The entries in the table are the elastic constant C33 and volume per atom of 18 crystals that contain silver, computed with PET-MAD-S 1.6 in UPET.

| crystal | C33 (GPa) | volume per atom (Å³) |
|---|---|---|
| AgIrRuMo (P3m1) | 338.5 | 14.982 |
| Sc2TiAgN4 (P-6m2) | 252.8 | 12.973 |
| AlCu2Ag (R-3m) | 236.9 | 13.552 |
| AgAuPd2Sn2 (P-3m1) | 174.9 | 18.217 |
| Al3CuAg (P3m1) | 153.3 | 16.182 |
| CuAgSn (I4/mmm) | 140.6 | 18.419 |
| Ag2BrF (P4/mmm) | 111.8 | 19.849 |
| BaIn2AgIr (I4mm) | 91.9 | 25.115 |
| La2MgInAg4 (P4/mmm) | 72.9 | 23.468 |
| Cu2AgSbSe4 (I-42m) | 70.8 | 24.182 |
| La2MgTlAg4 (P4/mmm) | 66.3 | 23.772 |
| MgAg2GeS4 (I-4) | 64.2 | 22.396 |
| Mg2InAgSe4 (I-42m) | 57.7 | 27.088 |
| MgAg2GeSe4 (I-4) | 55.3 | 25.804 |
| AlGaAg2Te4 (I-4) | 55.1 | 30.732 |
| AgInTe2 (I-42d) | 47.5 | 34.051 |
| Ca2InAgSe4 (I-42m) | 41.4 | 31.614 |
| KAgI2 (P-3m1) | 38.8 | 35.187 |

As a rule, though not always, a crystal with a larger volume per atom has a lower elastic constant C33. BaIn2AgIr and MgAg2GeS4 go against this trend. BaIn2AgIr has the larger volume per atom of the two (25.115 Å³ against 22.396 Å³), yet its elastic constant C33, 91.9 GPa, is higher than that of MgAg2GeS4, 64.2 GPa. Taking the 5 crystals that contain indium as one group and the rest as another, the mean volume per atom comes to 28.267 Å³ and 21.250 Å³. The largest volume per atom in the table belongs to KAgI2 (35.187 Å³), the smallest to Sc2TiAgN4 (12.973 Å³).